**Calculated electron affinity, ionisation energy and minimum direct gap of films with (11-20) faces that contain oxygen**

Below are the calculated electron affinity, ionisation energy and minimum direct gap of 11 films with (11-20) faces that contain oxygen. All values come from HSE06@PBE calculations in GPAW 26.7.0. Structural relaxation was done separately, with PBEsol, before these calculations.

```
crystal             crystal structure                    film  electron affinity (eV)  ionisation energy (eV)  minimum direct gap (eV)
La2O3(11-20)                    P-3m1                   9.8 Å                    0.95                    4.97                    4.056
LaYO3(11-20)                     P3m1                   5.7 Å                    1.14                    5.02                    4.159
Mg5Zn5Se6O4(11-20)                  –  10 Å, O at the surface                    3.34                    6.11                    2.768
MgO2(11-20)                      R-3m                   6.3 Å                    1.74                    6.16                    4.448
MgZnO2(11-20)                    R-3m                   6.0 Å                    3.45                    6.24                    2.797
LiAlO2(11-20)                    R-3m                   5.6 Å                    2.09                    7.23                    5.136
Zn3CdO4(11-20)                   P3m1                   6.6 Å                    4.68                    7.33                    2.655
BaTaSbO6(11-20)                  P312                   5.4 Å                    3.27                    7.68                    4.407
Al2O3(11-20)                      R3m                   4.5 Å                    3.12                    7.75                    4.854
AlGaIn2O6(11-20)                  R-3                  10.5 Å                    4.87                    7.88                    3.008
CaSb2O6(11-20)                  P-31m                   5.3 Å                    5.05                    8.65                    3.596
```

The electron affinity and the ionisation energy tend to rise together: a larger electron affinity usually comes with a higher ionisation energy. Mg5Zn5Se6O4(11-20) does not follow this tendency: its electron affinity is larger than that of LiAlO2(11-20) (3.34 eV compared with 2.09 eV), yet its ionisation energy is lower (6.11 eV compared with 7.23 eV). The largest electron affinity belongs to CaSb2O6(11-20) (5.05 eV). The smallest belongs to La2O3(11-20) (0.95 eV).